### Outward shift of the neighbours and defect formation energy for a set of point defects in crystals that contain oxygen

Listed below are 6 point defects in crystals that contain oxygen with their outward shift of the neighbours and defect formation energy. These are calculated values, obtained with MACE-MPA-0 in MACE.

```
crystal    crystal structure                                               defect  mean outward shift of neighbours (Å)  defect formation energy (eV)
LiTaO3                   R3c                         Ta vacancy, cell of 39 atoms                                   0.3                          17.4
ScNbGe2O8                I-4           Ge vacancy (site 1 of 2), cell of 23 atoms                                   0.2                          10.2
Ba3Zr2O7              I4/mmm            O vacancy (site 3 of 3), cell of 23 atoms                                   0.1                           6.0
HfSnO4                P2_1/m  O vacancy (next to 1 Hf and 3 Sn), cell of 23 atoms                                   0.1                           3.9
Zr3O                  P6_322                         Zr vacancy, cell of 23 atoms                                   0.1                           2.4
Li6ZnO4             P4_2/nmc    Zn-on-Li antisite (site 2 of 2), cell of 44 atoms                                   0.0                           1.7
```

The outward shift of the neighbours ranges from 0.0 Å for the Zn-on-Li antisite in Li6ZnO4 to 0.3 Å for the Ta vacancy in LiTaO3. Crystals with a higher defect formation energy tend, on the whole, to have a larger outward shift of the neighbours as well. The defects are neutral, and their energies refer to atoms exchanged with the pure elements.